Mean nearest-neighbour distance, transverse speed of sound and longitudinal speed of sound of crystals that contain yttrium

Here we present mean nearest-neighbour distance, transverse speed of sound and longitudinal speed of sound for 7 crystals that contain yttrium, all calculated with r2SCAN in VASP 6.6.1.

| crystal | mean nearest-neighbour distance (Å) | transverse speed of sound (km/s) | longitudinal speed of sound (km/s) |
|---|---|---|---|
| YB2C2 (P4/mbm) | 1.7529 | 5.442 | 9.0 |
| Y2ScAlN4 (P2/m) | 2.2606 | 4.734 | 8.2 |
| Y3TlP4 (Pm-3m) | 2.8503 | 2.916 | 5.2 |
| Y2InCu (P4/mmm) | 3.1537 | 2.394 | 4.3 |
| YBi (rock salt) | 3.1648 | 2.148 | 3.7 |
| YHg (CsCl type) | 3.2091 | 1.826 | 3.5 |
| YSn3 (Cu3Au type) | 3.3195 | 1.651 | 3.5 |

In this table the mean nearest-neighbour distance and the transverse speed of sound put the crystals in exactly opposite order. In this set, the mean nearest-neighbour distance spans 1.7529 Å (YB2C2) to 3.3195 Å (YSn3).